The table lists the band gap and ionisation energy of 11 films that contain silicon, calculated with r2SCAN in the unnamed plane-wave code.

| crystal | crystal structure | film | band gap (eV) | ionisation energy (eV) |
|---|---|---|---|---|
| SiC2(11-20) | P3m1 | 8.8 Å | 0.1 | 5.0 |
| Y2Sc2Si3(11-20) | P-6m2 | 4.7 Å | 0.2 | 3.5 |
| Al4SiC2(11-20) | – | 7 Å, Si at the surface | 0.5 | 4.2 |
| Si3Sn(010) | Fmm2 | 14.5 Å, H-capped | 0.7 | 4.5 |
| SiGe5(010) | Imm2 | 18.1 Å, H-capped | 0.9 | 4.4 |
| SiSn(10-10) | wurtzite | 11.0 Å, H-capped | 1.0 | 4.6 |
| Si3Ge(11-20) | R3m | 9.7 Å, H-capped | 1.3 | 4.7 |
| CuSiAsS(11-20) | R3m | 3.8 Å | 1.5 | 5.5 |
| SiC(10-10) | wurtzite | 16.1 Å, H-capped | 2.9 | 5.1 |
| MgSiO3(001) | C2/m | 11.1 Å | 3.4 | 6.3 |
| SiO2(001) | P4_12_12 | 5.3 Å | 4.1 | 8.2 |

The band gap and the ionisation energy tend to rise together, with a larger band gap usually accompanied by a higher ionisation energy. One departure from this is found for SiGe5(010) compared with SiC2(11-20). The band gap is larger for SiGe5(010) (0.9 eV against 0.1 eV), but the ionisation energy is lower (4.4 eV against 5.0 eV). Values of the ionisation energy range from 3.5 eV for Y2Sc2Si3(11-20) to 8.2 eV for SiO2(001).